The following 9 crystals of space group I4mm were calculated with PBEsol. The program was VASP. The table shows their volume per atom and basal-plane product of resistivity and mean free path.

| crystal | volume per atom (Å³) | basal-plane product of resistivity and mean free path (×10⁻¹⁶ Ω m²) |
|---|---|---|
| InCu2Au2Sb | 17.7 | 9.284 |
| NbWMo | 16.1 | 8.220 |
| CdRhGe3 | 18.2 | 10.713 |
| Ti2VCN2 | 9.2 | 6.305 |
| TiTa2SiC2 | 13.4 | 22.828 |
| ZrHfTiN3 | 10.9 | 6.413 |
| HfTaNbN3 | 10.8 | 4.820 |
| Nb2VCN2 | 10.1 | 4.726 |
| FeCoNi | 10.6 | 5.701 |

Among these crystals, the basal-plane product of resistivity and mean free path of TiTa2SiC2 is largest, namely 22.828 ×10⁻¹⁶ Ω m². That of Nb2VCN2 is smallest, namely 4.726 ×10⁻¹⁶ Ω m². On the whole, the basal-plane product of resistivity and mean free path is larger where the volume per atom is larger. This is a tendency, not a law. InCu2Au2Sb is an exception. Its volume per atom is larger than that of TiTa2SiC2 (17.7 Å³ against 13.4 Å³). Yet its basal-plane product of resistivity and mean free path, 9.284 ×10⁻¹⁶ Ω m², is smaller than that of TiTa2SiC2, 22.828 ×10⁻¹⁶ Ω m².